## Computed lattice parameter c, lattice parameter b, density and static permittivity, crystals of space group Cmc2_1 that contain nitrogen

Scope: 8 crystals of space group Cmc2_1 that contain nitrogen. Quantities: lattice parameter c, lattice parameter b, density and static permittivity. Method: PBE, run in VASP 6.6.1.

| crystal | c (Å) | b (Å) | density (g/cm³) | static relative permittivity |
|---|---|---|---|---|
| Hf2N2O | 5.83 | 6.382 | 6.55 | 7.1 |
| Ti2N2O | 5.47 | 6.053 | 2.78 | 12.0 |
| Ti2SN2 | 5.39 | 5.996 | 2.79 | 14.9 |
| Al3PN2 | 5.37 | 5.800 | 2.93 | 12.1 |
| AlGa2N3 | 5.18 | 5.517 | 5.07 | 10.1 |
| Al2GaN3 | 5.10 | 5.465 | 4.17 | 9.4 |
| ScAl2N3 | 5.02 | 5.682 | 3.32 | 11.8 |
| Al2BN3 | 4.68 | 5.116 | 3.33 | 9.5 |

The static permittivity ranges from 7.1 for Hf2N2O to 14.9 for Ti2SN2. Most crystals with a higher density show a lower static permittivity. One exception is Ti2SN2 against Ti2N2O: Ti2SN2 has the higher density (2.79 g/cm³ against 2.78 g/cm³), yet its static permittivity is higher (14.9 against 12.0).

PBE usually gives volumes slightly larger than measured, and so densities slightly too low.